To get a feel for how such data can be read, we start from a table of 8 crystals that contain copper. Their degree of spin polarisation near the Fermi level, density of states near the Fermi level and net spin moment per atom were calculated with WC in GPAW 26.7.0. The geometry of each crystal was taken from a previous relaxation, which used PBE as its method. We should keep in mind that the mean atomic mass is fixed by the formula and is therefore not a calculated result.

```
crystal	degree of spin polarisation (%)	DOS within 0.2 eV of the Fermi level (states/eV per atom)	mean atomic mass (u)	net moment per atom (μB)
Cd3CoCu3Ag (P4mm)	39.02	0.6	86.83	0.167
CoCu (P3m1)	51.85	0.7	61.24	0.789
FeCuP (P-62m)	5.93	0.5	50.12	0.620
MnCu3 (P4/mmm)	44.95	0.5	61.39	0.897
TiFeCoCu (P4mm)	45.14	0.7	56.55	0.684
Co2Cu4PdPt (P4mm)	49.78	0.7	84.19	0.482
FeCu3 (P4/mmm)	46.96	0.6	61.62	0.659
Al2TlCuO4 (P-6m2)	39.22	0.2	48.24	0.020
```

Of all the crystals listed, CoCu has the highest degree of spin polarisation near the Fermi level (51.85 %) and FeCuP the lowest (5.93 %). There is a clear trend between the density of states near the Fermi level and the degree of spin polarisation near the Fermi level. On the whole, the crystals with a higher density of states near the Fermi level also show a higher degree of spin polarisation near the Fermi level. An exception can be found in Cd3CoCu3Ag and MnCu3. With 0.6 states/eV per atom, Cd3CoCu3Ag has a higher density of states near the Fermi level than MnCu3 with 0.5 states/eV per atom, yet its degree of spin polarisation near the Fermi level (39.02 %) is lower than the degree of spin polarisation near the Fermi level of MnCu3 (44.95 %).